Calculated values of band gap, mean nearest-neighbour distance, surface energy and electron affinity: films with (11-20) faces that contain nitrogen

The following values of band gap, mean nearest-neighbour distance, surface energy and electron affinity for 6 films with (11-20) faces that contain nitrogen are calculated, not measured. The calculations used LDA as implemented in SIESTA.

```
crystal         crystal structure   film  band gap (eV)  mean nearest-neighbour distance (Å)  surface energy (J/m²)  electron affinity (eV)
ZnSnN2(11-20)                 R3m  5.1 Å           0.18                                1.954                    1.7                     5.2
AlGaAsN(11-20)               P3m1  5.3 Å           0.86                                2.012                    0.6                     4.3
ScN(11-20)               P6_3/mmc  5.5 Å           0.96                                2.044                    1.8                     2.2
ZnSiN2(11-20)                P3m1  4.6 Å           1.24                                1.746                    1.9                     4.5
Al4PN3(11-20)                P3m1  4.9 Å           1.40                                1.891                    1.6                     3.8
ScInN2(11-20)                P3m1  7.1 Å           1.45                                2.043                    1.7                     3.3
```

The electron affinity ranges from 2.2 eV for ScN(11-20) to 5.2 eV for ZnSnN2(11-20). Crystals with a larger electron affinity generally have a smaller mean nearest-neighbour distance, though not without exception. ZnSnN2(11-20) does not follow this pattern: its electron affinity is larger than that of ZnSiN2(11-20) (5.2 eV against 4.5 eV), yet its mean nearest-neighbour distance is larger (1.954 Å against 1.746 Å).